Calculations with PBEsol in GPAW 26.7.0 gave distance to the site's neighbours and substitution energy for 13 point defects in crystals that contain silicon, as tabulated below.

```json
[
  {"crystal": "Ta3SiGe5", "crystal structure": "C2", "defect": "Hf-doped, cell of 27 atoms", "mean distance to neighbours (Å)": 2.80, "substitution energy (eV)": -0.64},
  {"crystal": "Si2GeSn", "crystal structure": "P-4m2", "defect": "Bi-doped, +2% biaxial strain in the (001) plane, cell of 32 atoms", "mean distance to neighbours (Å)": 2.69, "substitution energy (eV)": 1.00},
  {"crystal": "SiGe7", "crystal structure": "P3m1", "defect": "B-doped, cell of 32 atoms", "mean distance to neighbours (Å)": 2.16, "substitution energy (eV)": 0.86},
  {"crystal": "Si11Ge", "crystal structure": "P3m1", "defect": "In-doped, cell of 48 atoms", "mean distance to neighbours (Å)": 2.51, "substitution energy (eV)": 1.11},
  {"crystal": "SiSn", "crystal structure": "P3m1", "defect": "Bi-doped, cell of 24 atoms", "mean distance to neighbours (Å)": 2.87, "substitution energy (eV)": 0.59},
  {"crystal": "Si9Ge", "crystal structure": "R3m", "defect": "Bi-doped, cell of 40 atoms", "mean distance to neighbours (Å)": 2.62, "substitution energy (eV)": 1.52},
  {"crystal": "SiC", "crystal structure": "P6_3mc", "defect": "In-doped, +1% biaxial strain in the (0001) plane, cell of 32 atoms", "mean distance to neighbours (Å)": 2.12, "substitution energy (eV)": 4.15},
  {"crystal": "Si4GeC3", "crystal structure": "P-43m", "defect": "N-doped, cell of 32 atoms", "mean distance to neighbours (Å)": 1.93, "substitution energy (eV)": -4.71},
  {"crystal": "SiGe", "crystal structure": "wurtzite", "defect": "As-doped, cell of 36 atoms", "mean distance to neighbours (Å)": 2.44, "substitution energy (eV)": 0.50},
  {"crystal": "SnGeSiC", "crystal structure": "R3m", "defect": "In-doped, cell of 28 atoms", "mean distance to neighbours (Å)": 2.18, "substitution energy (eV)": 1.53},
  {"crystal": "Si5Ge3", "crystal structure": "R3m", "defect": "As-doped, cell of 32 atoms", "mean distance to neighbours (Å)": 2.44, "substitution energy (eV)": 0.40},
  {"crystal": "SiGe5", "crystal structure": "P3m1", "defect": "P-doped, cell of 36 atoms", "mean distance to neighbours (Å)": 2.43, "substitution energy (eV)": 0.37},
  {"crystal": "Ca4SiGe", "crystal structure": "P4/mmm", "defect": "As-doped, cell of 24 atoms", "mean distance to neighbours (Å)": 3.12, "substitution energy (eV)": -1.20}
]
```

The highest substitution energy in the table belongs to In-doped SiC at 4.15 eV, the lowest to N-doped Si4GeC3 at -4.71 eV. The data show no consistent pattern between substitution energy and distance to the site's neighbours.

Defect energies are given for neutral defects, with atoms exchanged with the pure elements.